Listed below are 15 crystals that contain tungsten together with their density and volume per atom, as obtained from calculations with PBE in the unnamed plane-wave code. The column for mean atomic mass requires no calculation, since it is determined by the chemical formula.

| crystal | structure | mean atomic mass (u) | density (g/cm³) | volume per atom (Å³) |
|---|---|---|---|---|
| Ir4W | P4/mmm | 191 | 18.05 | 17.5 |
| W3Ge | P6_3/mmc | 156 | 16.44 | 15.8 |
| W2Si | I4/mcm | 132 | 14.94 | 14.7 |
| GaW2 | fluorite | 146 | 13.79 | 17.6 |
| W2Mo3 | Fmmm | 131 | 13.66 | 15.9 |
| WMo3 | Cu3Au type | 118 | 12.14 | 16.1 |
| TaWC2 | Cmmm | 97 | 11.34 | 14.2 |
| Co5W | P4/mmm | 80 | 11.28 | 11.7 |
| WC3 | I4/mmm | 55 | 10.56 | 8.6 |
| WGe3 | P4/mmm | 100 | 10.01 | 16.7 |
| Zr2W | P-6m2 | 122 | 9.99 | 20.3 |
| AlW3 | ReO3 type | 145 | 9.93 | 24.2 |
| W2B5 | P6/mmm | 60 | 8.76 | 11.4 |
| WSi2B2 | P4mm | 52 | 7.55 | 11.5 |
| WO3 | P4/nmm | 58 | 6.72 | 14.3 |

Crystals with a higher mean atomic mass tend to have a larger volume per atom as well, although the relation is not strict. Against this tendency, W3Ge has a higher mean atomic mass than Zr2W (156 u and 122 u) but a smaller volume per atom (15.8 Å³ and 20.3 Å³).

The comparison between W2Si and WGe3 yields an additional exception, since W2Si combines the higher mean atomic mass (132 u versus 100 u) with a volume per atom that is smaller than that of WGe3 (14.7 Å³ versus 16.7 Å³). Although the mean atomic mass of GaW2 (146 u) is close to that of AlW3 (145 u), the two differ clearly in volume per atom, with 17.6 Å³ against 24.2 Å³. The largest volume per atom in the table belongs to AlW3 (24.2 Å³), whereas the smallest volume per atom is found for WC3 (8.6 Å³).